## Calculated minimum optical phonon frequency, volume per atom, maximum zone-centre phonon frequency without LO shift and density for crystals of space group P-6m2

Calculations with SevenNet-0 in SevenNet 0.13.0 gave the minimum optical phonon frequency, volume per atom, maximum zone-centre phonon frequency without LO shift and density for 12 crystals of space group P-6m2, which are tabulated below.

<table>
<tr><th>crystal</th><th>min. optical phonon at Γ (cm⁻¹)</th><th>volume per atom (Å³)</th><th>max. phonon at Γ, no LO shift (cm⁻¹)</th><th>density (g/cm³)</th></tr>
<tr><td>Sc4HgPb</td><td>34.0</td><td>23.5</td><td>203.6</td><td>6.926</td></tr>
<tr><td>LaZnGa</td><td>28.5</td><td>23.5</td><td>147.1</td><td>6.465</td></tr>
<tr><td>Mn2BiSb</td><td>77.8</td><td>21.8</td><td>212.7</td><td>8.382</td></tr>
<tr><td>LiIn3Ni6Sb3</td><td>-72.4</td><td>16.6</td><td>334.1</td><td>8.218</td></tr>
<tr><td>NbPt6Mo</td><td>47.8</td><td>15.9</td><td>138.6</td><td>17.797</td></tr>
<tr><td>TaPt6Mo</td><td>44.6</td><td>15.8</td><td>138.1</td><td>18.983</td></tr>
<tr><td>MnZnAl9W</td><td>-46.1</td><td>15.8</td><td>358.4</td><td>4.784</td></tr>
<tr><td>In2CdSnO6</td><td>-114.7</td><td>14.2</td><td>656.9</td><td>6.493</td></tr>
<tr><td>CoNiPd2</td><td>57.4</td><td>13.5</td><td>256.4</td><td>10.129</td></tr>
<tr><td>TaNbCN</td><td>64.2</td><td>11.4</td><td>632.8</td><td>10.898</td></tr>
<tr><td>Nb3MoN4</td><td>63.8</td><td>10.8</td><td>576.9</td><td>8.271</td></tr>
<tr><td>AlW2N3</td><td>-25.9</td><td>9.9</td><td>651.5</td><td>12.186</td></tr>
</table>

The highest maximum zone-centre phonon frequency without LO shift in the table was found for In2CdSnO6, at 656.9 cm⁻¹, and the lowest for TaPt6Mo, at 138.1 cm⁻¹. A higher maximum zone-centre phonon frequency without LO shift was, as a rule, accompanied by a smaller volume per atom. The tendency did not hold for Mn2BiSb compared with TaPt6Mo: with a higher maximum zone-centre phonon frequency without LO shift (212.7 cm⁻¹ against 138.1 cm⁻¹), Mn2BiSb had a larger volume per atom, 21.8 Å³ against 15.8 Å³.

Phonon frequencies were tabulated with imaginary values shown as negative. A negative value was read as evidence that the structure was unstable in this form.